Below are 6 films that contain arsenic, each with its electron affinity and ionisation energy as calculated with LDA in SIESTA. The crystal structures come from a prior relaxation with HSE06.

\begin{tabular}{lrrrr}
\hline
crystal & crystal structure & film & electron affinity (eV) & ionisation energy (eV) \\
\hline
SrMg2As2(10-11) & P-3m1 & 10.1 Å & 2.3 & 3.83 \\
BaMg2As2(11-20) & P-3m1 & 13.4 Å & 2.7 & 3.94 \\
Al2BAs3(010) & Imm2 & 5.7 Å & 4.6 & 4.70 \\
ZnInAsTe(11-20) & R3m & 8.6 Å & 4.1 & 5.21 \\
GaAlAs2(110) & I-42d & 10.0 Å & 4.4 & 5.23 \\
ZnInAsSe(11-20) & R3m & 16.7 Å & 4.5 & 5.28 \\
\hline
\end{tabular}

The table shows a tendency for the electron affinity to increase along with the ionisation energy. GaAlAs2(110) departs from this tendency: its ionisation energy is higher than that of Al2BAs3(010) (5.23 eV against 4.70 eV), yet its electron affinity is smaller (4.4 eV against 4.6 eV). SrMg2As2(10-11) marks the lower end of the ionisation energy values with 3.83 eV, and ZnInAsSe(11-20) the upper end with 5.28 eV.